We calculated band gaps for 8 crystals of space group P3m1. The method was PBEsol and the program was GPAW 26.7.0. The results are collected in the table below. A different method, PBE, was used to relax the structures first. Keep in mind that the mean atomic mass is fixed by the formula. It is not an outcome of the calculations.

<table>
<tr><th>crystal</th><th>band gap (eV)</th><th>mean atomic mass (u)</th></tr>
<tr><td>GaAl3N4</td><td>3.2</td><td>25.84</td></tr>
<tr><td>Mg2Cd4SeS5</td><td>1.3</td><td>61.46</td></tr>
<tr><td>HfSi3C4</td><td>1.1</td><td>38.85</td></tr>
<tr><td>Mg2ZnTe2S</td><td>0.5</td><td>66.88</td></tr>
<tr><td>MgCd3Te2Se2</td><td>0.3</td><td>96.83</td></tr>
<tr><td>InAu2PdSn</td><td>0.0</td><td>146.78</td></tr>
<tr><td>PtSnPbC</td><td>0.0</td><td>133.25</td></tr>
<tr><td>NiCuRu</td><td>0.0</td><td>74.44</td></tr>
</table>

For most crystals here, the mean atomic mass and the band gap change in opposite directions. A higher mean atomic mass usually comes with a smaller band gap. Mg2Cd4SeS5 and HfSi3C4 go against this tendency. Mg2Cd4SeS5 has the higher mean atomic mass of the two (61.46 u and 38.85 u), but its band gap of 1.3 eV is larger than that of HfSi3C4, which is 1.1 eV.

The band gaps here come from PBEsol, and such band gaps are usually smaller than measured ones.